## Calculated distance to the site's neighbours and change in volume per atom of point defects in crystals that contain zirconium

Using GPAW 26.7.0, the distance to the site's neighbours and change in volume per atom were calculated at the PBE+D3(BJ) level for 9 point defects in crystals that contain zirconium, and the values are summarised in the following table.

```json
[
  {"crystal": "ZrHfSe3S", "crystal structure": "P3m1", "defect": "Te-doped, cell of 24 atoms", "mean distance to neighbours (Å)": 2.8628, "change in volume (%)": 1.4},
  {"crystal": "ZrSn3Se4S4", "crystal structure": "P3m1", "defect": "Cl-doped, cell of 36 atoms", "mean distance to neighbours (Å)": 2.7751, "change in volume (%)": 0.5},
  {"crystal": "ZrSnSe4", "crystal structure": "P2/m", "defect": "In-doped, −3% biaxial strain in the (100) plane, cell of 24 atoms", "mean distance to neighbours (Å)": 2.7515, "change in volume (%)": -0.5},
  {"crystal": "ZrTe2", "crystal structure": "CdI2 type", "defect": "25% Ta, +1.5% biaxial strain in the (0001) plane", "mean distance to neighbours (Å)": 2.8301, "change in volume (%)": -0.6},
  {"crystal": "ZrSe2", "crystal structure": "CdI2 type", "defect": "11.1% In, +1% biaxial strain in the (0001) plane", "mean distance to neighbours (Å)": 2.7672, "change in volume (%)": -0.9},
  {"crystal": "ZrTiSn2S8", "crystal structure": "P3m1", "defect": "4.17% P", "mean distance to neighbours (Å)": 2.4688, "change in volume (%)": -1.0},
  {"crystal": "ZrBr3", "crystal structure": "P6_3/mcm", "defect": "25% Ti", "mean distance to neighbours (Å)": 2.6175, "change in volume (%)": -1.3},
  {"crystal": "ZrSn3Se8", "crystal structure": "P-3m1", "defect": "P-doped, cell of 36 atoms", "mean distance to neighbours (Å)": 2.5957, "change in volume (%)": -1.4},
  {"crystal": "Zr2Sn2SeS7", "crystal structure": "P3m1", "defect": "Ga-doped, cell of 36 atoms", "mean distance to neighbours (Å)": 2.4912, "change in volume (%)": -2.8}
]
```

The distance to the site's neighbours and the change in volume per atom broadly increase together across the table. The comparison of P-doped ZrSn3Se8 with ZrTiSn2S8 with 4.17% P runs counter to this trend. Although P-doped ZrSn3Se8 has the larger distance to the site's neighbours of the two (2.5957 Å against 2.4688 Å), its change in volume per atom is smaller (−1.4 % against −1.0 %).